**Crystals that contain palladium: bulk modulus, minimum optical phonon frequency and volume per atom**

For each of 13 crystals that contain palladium, the table gives the bulk modulus, minimum optical phonon frequency and volume per atom as calculated with SevenNet-l3i5 in SevenNet 0.13.0.

```
crystal       structure  bulk modulus (GPa)  min. optical phonon at Γ (cm⁻¹)  volume per atom (Å³)
NiPdTe4            C2/m               47.17                             45.5                  24.2
Ca2MgPdPt          Imm2               65.33                             73.0                  22.8
Al7Pd3            Im-3m              120.75                             52.5                  17.1
Pd3IrSi4             Pm              156.54                             46.2                  15.1
Pd3Rh5W            Imm2              239.36                             97.0                  14.8
NiPdPt2Si4           Pm              158.76                             37.6                  14.5
CrPd3Rh5           Imm2              208.78                             82.8                  14.5
Fe2Ni2Pd3Pt        Pmm2              173.45                             76.1                  13.6
Ni2PdIrSi4           Pm              166.89                             74.2                  13.5
Ni3PdSi4             Pm              162.79                            104.6                  12.9
VCo2PdSi2        P2_1/m              190.01                            102.2                  12.4
Mn3Ni7PdPt         Pmmm              180.75                             78.0                  12.2
Ni3Pd        Cu3Au type              185.03                            110.3                  12.1
```

The minimum optical phonon frequency and the bulk modulus broadly move together: crystals with a higher minimum optical phonon frequency generally have a higher bulk modulus. Ca2MgPdPt and NiPdPt2Si4 run against this: Ca2MgPdPt has the higher minimum optical phonon frequency (73.0 cm⁻¹ against 37.6 cm⁻¹), yet its bulk modulus is lower, 65.33 GPa against 158.76 GPa. A further exception is Ni3PdSi4 against CrPd3Rh5. Ni3PdSi4 has the higher minimum optical phonon frequency (104.6 cm⁻¹ against 82.8 cm⁻¹), yet its bulk modulus, at 162.79 GPa, is lower than the 208.78 GPa of CrPd3Rh5. NiPdTe4 (45.5 cm⁻¹) and Pd3IrSi4 (46.2 cm⁻¹) differ little in minimum optical phonon frequency. Their bulk modulus, however, is 47.17 GPa and 156.54 GPa respectively. The minimum optical phonon frequency of Ni3Pd is the highest in the table, at 110.3 cm⁻¹, and that of NiPdPt2Si4 the lowest, at 37.6 cm⁻¹.